Calculations with LDA in VASP 6.6.1 have now been completed for 10 crystals of two elements, and the table presents the resulting density of states near the Fermi level, density of states at the Fermi level, product of resistivity and mean free path and Drude plasma energy.

| crystal | DOS within 0.2 eV of the Fermi level (states/eV per atom) | DOS at the Fermi level (states/eV per atom) | resistivity × mean free path (×10⁻¹⁶ Ω m²) | Drude plasma energy (eV) |
|---|---|---|---|---|
| NiCu (R-3m) | 0.8 | 0.74 | 6.95 | 5.579 |
| TiN (rock salt) | 0.4 | 0.40 | 5.85 | 8.009 |
| NbC (rock salt) | 0.4 | 0.35 | 7.10 | 7.514 |
| ZrN (rock salt) | 0.3 | 0.33 | 6.47 | 9.023 |
| TaC (rock salt) | 0.3 | 0.31 | 6.92 | 8.306 |
| HfN (rock salt) | 0.3 | 0.30 | 6.39 | 9.505 |
| NiSi2 (fluorite) | 0.3 | 0.29 | 12.71 | 5.596 |
| MgB2 (P6/mmm) | 0.2 | 0.23 | 8.78 | 7.189 |
| ZrC (rock salt) | 0.2 | 0.15 | 30.56 | 3.218 |
| TiC (rock salt) | 0.1 | 0.15 | 24.07 | 3.544 |

A higher density of states near the Fermi level is, for the most part, accompanied by a higher density of states at the Fermi level. The density of states at the Fermi level decreases steadily along the series TiN 0.40 states/eV per atom, ZrN 0.33 states/eV per atom, HfN 0.30 states/eV per atom, in which one element is replaced by the next heavier member of its group.